Density, volume per atom and elastic constant C44 computed for crystals with the zinc-blende structure

The following table gives calculated density, volume per atom and elastic constant C44 for 6 crystals with the zinc-blende structure. The calculations used CHGNet 0.3.0+D3(BJ) and were carried out with the chgnet package. The mean atomic mass is determined by the formula and is therefore independent of the method used.

```
crystal  mean atomic mass (u)  density (g/cm³)  volume per atom (Å³)  C44 (GPa)
CdS                     72.23              4.7                 25.31       23.6
AlAs                    50.95              3.8                 22.52       21.8
GaAs                    72.32              5.4                 22.38       10.6
AlSb                    74.37              4.3                 28.79        4.2
CdTe                   120.00              5.7                 34.66        2.9
InAs                    94.87              5.6                 28.38        1.0
```

In general, a higher mean atomic mass is accompanied by a lower elastic constant C44, with some exceptions. One case that departs from this is CdS, whose mean atomic mass of 72.23 u exceeds the 50.95 u of AlAs, while its elastic constant C44 of 23.6 GPa is higher than the 21.8 GPa of AlAs. Although their mean atomic mass is almost equal, 72.23 u for CdS and 72.32 u for GaAs, the elastic constant C44 differs markedly: 23.6 GPa against 10.6 GPa. Within the table, the elastic constant C44 is highest for CdS, at 23.6 GPa, and lowest for InAs, at 1.0 GPa.